For 16 films that contain gallium, the band gap, ionisation energy and electron affinity listed here come from calculations with PBE+D3, carried out in SIESTA. All values refer to crystal structures that were relaxed beforehand with PBEsol.

| crystal | crystal structure | film | band gap (eV) | ionisation energy (eV) | electron affinity (eV) |
|---|---|---|---|---|---|
| Ga2O3(100) | C2/m | 6.0 Å | 2.23 | 7.007 | 4.78 |
| AlGaInN3(001) | P2_1 | 9.8 Å | 1.74 | 6.024 | 4.29 |
| Ga4BN5(10-10) | – | 14 Å, B at the surface | 1.97 | 5.889 | 3.92 |
| GaN(10-10) | – | 14 Å, Ga at the surface | 1.76 | 5.610 | 3.85 |
| AlGa2P3(100) | I-4m2 | 7.7 Å | 1.26 | 5.396 | 4.14 |
| AlGa4N5(10-10) | – | 14 Å, Al at the surface | 1.81 | 5.360 | 3.55 |
| GaInP2(11-20) | P3m1 | 8.0 Å | 1.73 | 5.341 | 3.61 |
| GaAlAs2(11-20) | P3m1 | 6.0 Å | 0.88 | 5.297 | 4.42 |
| Ga5AsP4(11-20) | R3m | 5.8 Å | 0.35 | 5.226 | 4.88 |
| Ga5InP6(010) | Cm | 17.5 Å | 1.03 | 5.216 | 4.19 |
| Al3Ga2As3P2(100) | Imm2 | 5.9 Å | 0.20 | 5.118 | 4.92 |
| GaBSbAs(11-20) | R3m | 3.8 Å | 1.18 | 5.073 | 3.89 |
| Al3Ga2SbAs4(11-20) | R3m | 8.2 Å | 0.94 | 4.929 | 3.99 |
| GaIn2As2P(010) | Imm2 | 6.2 Å | 0.16 | 4.744 | 4.58 |
| AlGa4Sb5(11-20) | R3m | 4.3 Å | 1.14 | 4.699 | 3.56 |
| Ga2InSb2P(010) | Imm2 | 4.3 Å | 0.32 | 4.348 | 4.03 |

Broadly speaking, a larger band gap goes hand in hand with a higher ionisation energy in this table. The trend does not always hold. GaBSbAs(11-20) has a larger band gap than GaAlAs2(11-20) (1.18 eV against 0.88 eV), yet its ionisation energy is lower: 5.073 eV compared with 5.297 eV.